Single layers: band gap and electron affinity

The following table covers 16 single layers and gives their band gap and electron affinity as calculated with LDA in VASP.

```
crystal	band gap (eV)	electron affinity (eV)
MoS3	0.42	5.745
TaVGeS6	0.25	5.565
SbSBr	0.53	5.505
Zr2HfSe6	0.27	5.361
Bi3SbSe6	0.63	5.280
WO2	1.42	5.257
BiSBr	1.55	5.218
NbSI2	0.42	5.008
BiSbTeSe2	0.82	4.944
HfPt2S6	1.45	4.818
Mo2TeS3	1.47	4.060
WMo2Te6	1.20	3.886
Sn8TeSe4S3	0.63	3.660
SnO	2.95	2.810
MgBr2	4.80	2.642
BN	4.60	1.481
```

A larger electron affinity usually goes with a smaller band gap in this set. Compare BiSBr and Sn8TeSe4S3. The electron affinity of BiSBr is larger, 5.218 eV against 3.660 eV, yet its band gap of 1.55 eV is larger than the 0.63 eV of Sn8TeSe4S3. At 5.745 eV, the electron affinity of MoS3 is the largest in the set. BN has the smallest, 1.481 eV.